This table gathers calculated elastic constant C12 and Debye temperature for 7 crystals of space group P6_3mc. The calculations were done in VASP with PBEsol.

| crystal | C12 (GPa) | elastic Debye temperature (K) |
|---|---|---|
| Ga4SbN3 | 81.92 | 376.66 |
| CaAlPO | 53.32 | 531.72 |
| MoSiC2 | 154.14 | 645.12 |
| CaAlAsO | 49.23 | 433.85 |
| CaAlSbO | 42.13 | 342.96 |
| CaAlBiO | 39.70 | 273.70 |
| LiCdSb | 45.06 | 197.58 |

On the whole, the Debye temperature goes up with the elastic constant C12: where the elastic constant C12 is higher, the Debye temperature tends to be higher too. Not every pair fits. Ga4SbN3 has an elastic constant C12 of 81.92 GPa and CaAlPO one of 53.32 GPa, so the elastic constant C12 of Ga4SbN3 is higher, but the Debye temperature of Ga4SbN3 is lower: 376.66 K, compared with 531.72 K for CaAlPO.

Replacing one element by heavier members of its group, CaAlPO 531.72 K, CaAlAsO 433.85 K, CaAlSbO 342.96 K, CaAlBiO 273.70 K, lowers the Debye temperature each time. MoSiC2 has the highest Debye temperature here, 645.12 K, while LiCdSb has the lowest Debye temperature, 197.58 K.